**Lattice parameter a and density of crystals of space group Pm-3m that contain oxygen**

For 8 crystals of space group Pm-3m that contain oxygen, the lattice parameter a and density were calculated with PET-MAD-S 1.6 using UPET, and the results are given below.

```
crystal  a (Å)  density (g/cm³)
Ca4S3O    5.54              2.7
K3BrO     5.19              2.5
Li8TeO3   5.17              2.8
Ca3PbO    4.84              5.0
SrCd3O4   4.82              7.2
Cd3HgO4   4.74              9.4
CaCd3O4   4.72              7.0
Na3ClO    4.46              2.3
```

The calculated lattice parameter a was largest for Ca4S3O (5.54 Å) and smallest for Na3ClO (4.46 Å). No clear relation between lattice parameter a and density was seen in this table.